**Screening of cobalt-doped crystals by distance to the site's neighbours, change in volume per atom and substitution energy**

We ran MACE-MPA-0 calculations in MACE 0.3.16 for 9 cobalt-doped crystals. The table gives the resulting distance to the site's neighbours, change in volume per atom and substitution energy for each of them.

| crystal | crystal structure | defect | mean distance to neighbours (Å) | change in volume (%) | substitution energy (eV) |
|---|---|---|---|---|---|
| PdSe2 | Pa-3 | Co-doped, cell of 24 atoms | 2.4199 | -3.0 | 0.2 |
| FeNi6Pt | Fm-3m | Co-doped, cell of 32 atoms | 2.4925 | -1.5 | 0.2 |
| Al5Cu | Cmmm | Co-doped, cell of 36 atoms | 2.7270 | -1.1 | -0.6 |
| Si4Ge3C | R3m | Co-doped, +3% biaxial strain in the (111) plane, cell of 32 atoms | 1.8457 | -1.0 | 0.7 |
| MgAl2Cu | Cmcm | Co-doped, cell of 32 atoms | 2.5341 | -0.7 | -0.6 |
| Pd2Ir | CdI2 type | Co-doped, cell of 27 atoms | 2.7294 | -0.6 | 0.0 |
| GaFe3 | P6_3/mmc | Co-doped, cell of 24 atoms | 2.5773 | -0.1 | -0.1 |
| Ni3Si | Cu3Au type | Co-doped, cell of 32 atoms | 2.4721 | 0.0 | 0.3 |
| Sc2AlIn2N5 | R3m | Co-doped, cell of 40 atoms | 2.2167 | 0.4 | 3.5 |

As a rule, though not without exceptions, a crystal with a larger distance to the site's neighbours in this table has a lower substitution energy. Compare Co-doped Pd2Ir with Co-doped MgAl2Cu: the distance to the site's neighbours is larger for Co-doped Pd2Ir (2.7294 Å against 2.5341 Å), while the substitution energy is higher (0.0 eV against -0.6 eV). The defects are neutral, and their energies refer to atoms exchanged with the pure elements.